Calculated distance to the site's neighbours and change in volume per atom of point defects in crystals that contain nickel

For 18 point defects in crystals that contain nickel, the distance to the site's neighbours and change in volume per atom were calculated with SevenNet-0. The program used was SevenNet. The table below shows the results.

```
crystal      crystal structure                      defect  mean distance to neighbours (Å)  change in volume (%)
Ni2Ge                 P6_3/mmc  Si-doped, cell of 36 atoms                            2.492                -0.647
ScNi2Si2                I4/mmm                      25% Co                            2.257                -0.421
FeCo3Ni3Ge                P4mm  Mn-doped, cell of 32 atoms                            2.481                -0.234
Al5Ni2                  I4/mmm                       4% Zn                            2.559                -0.087
AlGa8Ni6                   R-3  Ge-doped, cell of 30 atoms                            2.410                 0.009
Co3NiSi8                I4/mmm  Fe-doped, cell of 48 atoms                            2.351                 0.012
AlFeNiRu                 F-43m  Ir-doped, cell of 32 atoms                            2.558                 0.296
FeNi3               Cu3Au type  Ru-doped, cell of 32 atoms                            2.530                 0.625
CaMgNi4                  F-43m  Cu-doped, cell of 24 atoms                            2.503                 0.733
CoNi3Si8                 Pm-3m  Ru-doped, cell of 48 atoms                            2.417                 0.736
YNi5                    P6/mmm                    6.67% Fe                            2.431                 0.933
YNi2Si2                 I4/mmm                      25% Cu                            2.371                 1.438
MnFe2NiB2                 Fmm2  Cu-doped, cell of 36 atoms                            2.534                 1.706
FeNi                    P4/mmm  Au-doped, cell of 32 atoms                            2.610                 2.155
CoNiPt                    P3m1                      25% Pd                            2.655                 2.678
Fe3CoNi2                  P3m1                      25% Pt                            2.659                 4.983
Ni6Pt                     R-3m                    16.7% Pd                            2.648                 5.158
Ni5Pt2IrSi4               P3m1                      20% Ag                            2.823                 7.098
```

The table shows a tendency for the change in volume per atom to increase with the distance to the site's neighbours. Some crystals do not fit this tendency. Al5Ni2 with 4% Zn and YNi2Si2 with 25% Cu do not follow this tendency. Al5Ni2 with 4% Zn has the larger distance to the site's neighbours (2.559 Å against 2.371 Å), but its change in volume per atom is smaller (-0.087 % against 1.438 %). Averaged over the 3 crystals that contain platinum, the distance to the site's neighbours is 2.709 Å. Averaged over the rest, it is 2.478 Å.